This table gives calculated electron affinity, minimum direct gap and ionisation energy of 10 films with (001) faces. The calculations were done with PBEsol in GPAW 26.7.0. The crystal structures had been relaxed with PBE before these calculations.

```
crystal      crystal structure                    film  electron affinity (eV)  minimum direct gap (eV)  ionisation energy (eV)
PbS(001)             rock salt                  15.1 Å                    3.71                    0.757                   4.459
Si(001)                   C2/m        11.1 Å, H-capped                    3.77                    1.322                   4.862
Ge3SO5(001)                  –  11 Å, S at the surface                    5.06                    1.607                   6.648
AlGaO3(001)               C2/m                  22.4 Å                    5.56                    1.677                   7.062
GeO2(001)                 Pbcn                   9.7 Å                    5.38                    2.207                   7.543
TiO2(001)             P4_2/mnm                   5.9 Å                    4.22                    2.696                   6.920
MgC2(001)               I4/mmm                   8.4 Å                    4.07                    2.861                   6.846
MgS(001)             rock salt                  13.1 Å                    2.88                    3.026                   5.551
SnF2(001)             P4_12_12                   6.3 Å                    2.79                    3.037                   5.529
Na3HF2(001)               C2/m                  19.0 Å                    0.71                    3.869                   4.576
```

The highest ionisation energy belongs to GeO2(001) with 7.543 eV, the lowest ionisation energy to PbS(001) with 4.459 eV. Crystals with higher ionisation energies mostly have larger electron affinities as well. Compare MgS(001) and Si(001). With 5.551 eV, the ionisation energy of MgS(001) is higher than the 4.862 eV of Si(001), yet its electron affinity, 2.88 eV, is smaller than 3.77 eV.